Listed below are 9 crystals that contain germanium and their mean nearest-neighbour distance, density of states near the Fermi level, formation energy and density, each computed in VASP 6.6.1 with PBE.

```
crystal            mean nearest-neighbour distance (Å)  DOS within 0.2 eV of the Fermi level (states/eV per atom)  formation energy (eV/atom)  density (g/cm³)
Ge3Sn4C3 (Imm2)                                  2.229                                                       0.24                        0.64            5.786
Si2GeC (Pmm2)                                    2.096                                                       0.13                        0.37            3.697
GeSn2Pb3 (P3m1)                                  2.852                                                       0.22                        0.19            6.769
Ni2PdSi4Ge (Pm)                                  2.348                                                       0.36                       −0.18            5.629
Mo2Si3Ge (P4mm)                                  2.610                                                       0.11                       −0.39            6.878
HfTiSi2Ge2 (C2)                                  2.643                                                       0.35                       −0.44            7.326
NiPtSiGe (Pmc2_1)                                2.364                                                       0.28                       −0.46           10.090
PdIrSiGe (Pmn2_1)                                2.442                                                       0.21                       −0.52           10.717
Zr3TaSi2Ge2 (Pm)                                 2.630                                                       0.43                       −0.69            7.684
```

An inverse relation between density and formation energy is observed: a higher density mostly goes with a lower formation energy. Compare Ge3Sn4C3 and Si2GeC: the density is higher for Ge3Sn4C3 (5.786 g/cm³ against 3.697 g/cm³), whereas the formation energy of Ge3Sn4C3 is higher (0.64 eV/atom against 0.37 eV/atom). This does not follow the tendency. The density hardly distinguishes GeSn2Pb3 from Mo2Si3Ge, at 6.769 g/cm³ and 6.878 g/cm³, whereas their formation energies differ markedly, 0.19 eV/atom against −0.39 eV/atom. Of the crystals listed, Ge3Sn4C3 has the highest formation energy, 0.64 eV/atom, and Zr3TaSi2Ge2 has the lowest formation energy, −0.69 eV/atom.